**The band gaps of crystals of space group Amm2 that contain oxygen from calculation**

Gathered in the table are 12 crystals of space group Amm2 that contain oxygen, together with their band gaps as calculated with VASP using LAK. The geometries entering these calculations stem from an earlier relaxation with PBEsol. Mean atomic masses are included for reference and follow from the formulas rather than from any calculation.

| crystal | mean atomic mass (u) | band gap (eV) |
|---|---|---|
| ZrHf2NbO8 | 55.8 | 0.0 |
| SrTaNb2O6 | 55.0 | 0.0 |
| CrW2CO2 | 77.3 | 0.0 |
| VPb2SbO6 | 68.3 | 0.0 |
| TaPb2AsO6 | 76.6 | 1.0 |
| HfTiSn2O6 | 56.0 | 2.3 |
| KLaTi2O6 | 37.0 | 2.5 |
| LiNbO3 | 29.6 | 3.0 |
| Zr2HfGeO8 | 46.8 | 3.4 |
| Zr2HfSnO8 | 50.6 | 3.8 |
| CaZr2PbO6 | 52.6 | 3.9 |
| Zr3HfO8 | 48.3 | 4.8 |

On the whole, the band gap and the mean atomic mass move in opposite directions: where the band gap is larger, the mean atomic mass is usually lower. One departure from the trend concerns CaZr2PbO6 and KLaTi2O6. Although the band gap of CaZr2PbO6 is larger, at 3.9 eV compared with 2.5 eV, its mean atomic mass is higher, 52.6 u against 37.0 u. For the 5 crystals that contain zirconium, the mean band gap comes to 3.2 eV, and for the remaining crystals to 1.3 eV.